Below are calculated density, lattice parameter c, volume per atom and formation energy for 6 crystals of space group P4/mmm that contain molybdenum. The values come from BLYP calculations run in VASP 6.6.1.

```json
[
  {"crystal": "TiAl2Mo", "density (g/cm³)": 5.050, "c (Å)": 8.3582, "volume per atom (Å³)": 16.26, "formation energy (eV/atom)": -0.24},
  {"crystal": "TiMo5", "density (g/cm³)": 8.876, "c (Å)": 9.6461, "volume per atom (Å³)": 16.45, "formation energy (eV/atom)": -0.10},
  {"crystal": "TaMo5", "density (g/cm³)": 10.869, "c (Å)": 9.7003, "volume per atom (Å³)": 16.82, "formation energy (eV/atom)": -0.09},
  {"crystal": "TaMo7", "density (g/cm³)": 10.578, "c (Å)": 6.4585, "volume per atom (Å³)": 16.73, "formation energy (eV/atom)": -0.07},
  {"crystal": "NbMo5", "density (g/cm³)": 9.427, "c (Å)": 9.6982, "volume per atom (Å³)": 16.81, "formation energy (eV/atom)": -0.06},
  {"crystal": "VMo7", "density (g/cm³)": 9.295, "c (Å)": 6.3786, "volume per atom (Å³)": 16.14, "formation energy (eV/atom)": -0.06}
]
```

TaMo5 has the largest lattice parameter c in the table (9.7003 Å), and VMo7 has the smallest lattice parameter c (6.3786 Å). Where the lattice parameter c is larger, the volume per atom is usually larger too. TiAl2Mo and TaMo7 do not follow this: TiAl2Mo has the larger lattice parameter c (8.3582 Å against 6.4585 Å), but its volume per atom is smaller (16.26 Å³ against 16.73 Å³).